### Comparing point defects in crystals that contain germanium by change in volume per atom and distance to the site's neighbours

For 12 point defects in crystals that contain germanium, the table gives the change in volume per atom and distance to the site's neighbours as calculated with SevenNet-0. The calculations were run in SevenNet 0.13.0.

```
crystal	crystal structure	defect	change in volume (%)	mean distance to neighbours (Å)
Co3Ge2	P-6m2	Sn-doped, cell of 30 atoms	2.8	2.678
FeCu2GeS4	I-42m	Sb-doped, cell of 32 atoms	1.9	2.552
SiGe3	P3m1	12.5% Bi, −0.75% biaxial strain in the (0001) plane	1.8	2.703
Ti3Co3SiGe2	P-62m	11.1% Ru	1.1	2.683
Ge3Sn3TeSe5	P3m1	Pb-doped, cell of 36 atoms	0.4	3.191
SiGe	zinc blende	Ga-doped, cell of 32 atoms	0.4	2.438
Si6Ge5Sn	Cm	As-doped, cell of 24 atoms	0.2	2.507
SiGe3O8	C2/m	Al-doped, cell of 36 atoms	0.1	1.917
Ge	diamond	3.12% Al	0.1	2.498
Si2GeC	Cmm2	12.5% As	0.0	2.419
Si6GeC	R3m	P-doped, cell of 32 atoms	-0.3	2.017
GeC	zinc blende	N-doped, cell of 32 atoms	-0.3	2.019
```

The two ends of the distance to the site's neighbours column are Pb-doped Ge3Sn3TeSe5, whose value of 3.191 Å is the largest, and Al-doped SiGe3O8, whose value of 1.917 Å is the smallest. The distance to the site's neighbours mostly follows the change in volume per atom, so that a larger change in volume per atom tends to come with a larger distance to the site's neighbours.

This does not hold for Sb-doped FeCu2GeS4 and Pb-doped Ge3Sn3TeSe5. Although Sb-doped FeCu2GeS4 has the larger change in volume per atom of the two (1.9 % against 0.4 %), its distance to the site's neighbours is smaller, at 2.552 Å against 3.191 Å. The comparison of Sn-doped Co3Ge2 with SiGe3 with 12.5% Bi gives a further exception. Although Sn-doped Co3Ge2 reaches a larger change in volume per atom of 2.8 %, compared with 1.8 % for SiGe3 with 12.5% Bi, its distance to the site's neighbours (2.678 Å) is smaller than that of SiGe3 with 12.5% Bi (2.703 Å). If only the 3 crystals that contain carbon are considered, the mean distance to the site's neighbours is 2.152 Å. The remaining crystals give a mean of 2.574 Å.